## Sheets that contain tellurium: electron affinity, ionisation energy and mean nearest-neighbour distance

This record gives calculated electron affinity, ionisation energy and mean nearest-neighbour distance for 13 sheets that contain tellurium. The calculations were run in VASP 6.6.1 with PBEsol.

| crystal | electron affinity (eV) | ionisation energy (eV) | mean nearest-neighbour distance (Å) |
|---|---|---|---|
| CuTe2Br | 4.2 | 5.11 | 2.469 |
| WMoTeSe3 | 3.6 | 5.08 | 2.551 |
| Ge4Te2SeS | 3.4 | 4.22 | 2.554 |
| Hf3TeSe2S3 | 5.1 | 5.52 | 2.584 |
| MoGeTe3 | 4.6 | 4.63 | 2.603 |
| Zr8Te3Se5S8 | 5.1 | 5.15 | 2.607 |
| Zr2TeSeS2 | 5.2 | 5.37 | 2.617 |
| Sn4TeSe4S3 | 5.3 | 5.93 | 2.655 |
| LiSbTeSe | 4.3 | 4.50 | 2.694 |
| NaSbTeSe | 4.3 | 4.75 | 2.755 |
| KSbTeSe | 4.5 | 5.11 | 2.786 |
| ScSbTe2Se | 4.7 | 5.09 | 2.836 |
| Bi2TeSe2 | 4.8 | 5.92 | 2.928 |

A larger electron affinity mostly went together with a higher ionisation energy. The trend did not hold for MoGeTe3 compared with CuTe2Br. Although MoGeTe3 had the larger electron affinity (4.6 eV versus 4.2 eV), its ionisation energy (4.63 eV) was lower than that of CuTe2Br (5.11 eV). The upper end of the ionisation energy range was 5.93 eV, for Sn4TeSe4S3. The lower end was 4.22 eV, for Ge4Te2SeS.